In this exercise we look at 6 crystals of space group Pmm2. Their density and volume per atom were calculated with PET-MAD-S 1.6, using UPET, and are listed in the table. Mean atomic masses come straight from the formula, not from the calculations.

| crystal | density (g/cm³) | mean atomic mass (u) | volume per atom (Å³) |
|---|---|---|---|
| Ta2O5 | 8.5 | 63.13 | 12.404 |
| TiWSi2 | 8.2 | 71.97 | 14.491 |
| PdPt3Mo2 | 16.2 | 147.26 | 15.071 |
| ZrTiSiGe | 5.8 | 59.95 | 17.119 |
| Li2ScTa | 5.3 | 59.95 | 18.864 |
| KYPt2P2 | 7.8 | 96.69 | 20.603 |

The volume per atom ranges from 12.404 Å³ for Ta2O5 to 20.603 Å³ for KYPt2P2. On the whole, the density is lower where the volume per atom is larger.

PdPt3Mo2 goes against this tendency. Its volume per atom is larger than that of Ta2O5 (15.071 Å³ against 12.404 Å³), yet its density, 16.2 g/cm³, is higher than the 8.5 g/cm³ of Ta2O5. Density is mean atomic mass over volume per atom. So even though PdPt3Mo2 has more volume per atom than Ta2O5, its heavier atoms, 147.26 u on average against 63.13 u, make it the denser of the two.